### Table of density of states near the Fermi level and substitution energy for strontium-doped crystals

Listed here are 9 strontium-doped crystals together with their density of states near the Fermi level and substitution energy. All values were obtained from r2SCAN calculations carried out in VASP 6.6.1.

```
crystal  crystal structure                      defect  DOS within 0.4 eV of the Fermi level (states/eV per atom)  substitution energy (eV)
BaRh2          cubic Laves  Sr-doped, cell of 24 atoms                                                       1.06                    -0.428
Ac2ZnPb            Heusler  Sr-doped, cell of 32 atoms                                                       0.82                    -0.129
La5Pb3            P6_3/mcm  Sr-doped, cell of 32 atoms                                                       0.81                     0.130
BaMg2             P6_3/mmc  Sr-doped, cell of 36 atoms                                                       0.76                     0.002
LuAl2          cubic Laves  Sr-doped, cell of 24 atoms                                                       0.45                     1.317
LaSi2             I4_1/amd  Sr-doped, cell of 30 atoms                                                       0.41                     0.862
MoN               P6_3/mmc  Sr-doped, cell of 32 atoms                                                       0.37                     1.647
LaIrSi3               I4mm  Sr-doped, cell of 25 atoms                                                       0.28                     1.137
CaSi2                 R-3m  Sr-doped, cell of 36 atoms                                                       0.24                     0.266
```

A higher density of states near the Fermi level tends to go with a lower substitution energy, although the relation is not strict. The tendency does not hold for Sr-doped LuAl2 and Sr-doped CaSi2: Sr-doped LuAl2 has the higher density of states near the Fermi level of the two, 0.45 states/eV per atom against 0.24 states/eV per atom, but its substitution energy, 1.317 eV, is higher than that of Sr-doped CaSi2, 0.266 eV. The highest substitution energy belongs to Sr-doped MoN (1.647 eV), the lowest to Sr-doped BaRh2 (-0.428 eV).

Defect energies here are for neutral defects, with atoms exchanged with the pure elements.